Table of elastic constant C13 and transverse speed of sound for crystals that contain sodium

Each of the 14 crystals that contain sodium in the table was calculated with SevenNet-l3i5 in SevenNet, and the columns give the resulting elastic constant C13 and transverse speed of sound.

| crystal | structure | C13 (GPa) | transverse speed of sound (km/s) |
|---|---|---|---|
| Na2TaNbO6 | P4/mmm | 72.0 | 4.271 |
| Na2TaNbO6 | P4/m | 57.7 | 4.179 |
| NaYSn2O6 | P4/mmm | 89.7 | 3.689 |
| Na2BeO2 | I4/mmm | 24.1 | 3.214 |
| Na4LiF5 | R-3m | 28.2 | 3.107 |
| NaBeAs | P6_3/mmc | 11.6 | 2.811 |
| NaAlSi | P4/nmm | 20.2 | 2.645 |
| Na2CuO2 | I4/mmm | 23.2 | 2.639 |
| KNa2AsO4 | I-42m | 32.7 | 2.534 |
| Na3Ga2In3N6 | P-6 | 39.1 | 2.488 |
| NaAgO | P4/mmm | 24.8 | 2.320 |
| NaCuAs | P6_3/mmc | 18.4 | 2.014 |
| NaLiBi2O6 | R3 | 19.7 | 1.798 |
| NaLiSe2 | P6_3/mmc | 9.7 | 1.136 |

The highest transverse speed of sound in the table belongs to Na2TaNbO6 (P4/mmm) (4.271 km/s), the lowest to NaLiSe2 (1.136 km/s). Crystals with a higher elastic constant C13 mostly have a higher transverse speed of sound as well, though not without exception. NaAgO has a higher elastic constant C13 than NaBeAs (24.8 GPa against 11.6 GPa), yet its transverse speed of sound is lower: 2.320 km/s against 2.811 km/s. Averaged over the 3 crystals that contain lithium, the transverse speed of sound is 2.014 km/s, compared with 2.982 km/s for the rest. The results say nothing about whether all of these crystals can be made, and some of them exist only on paper.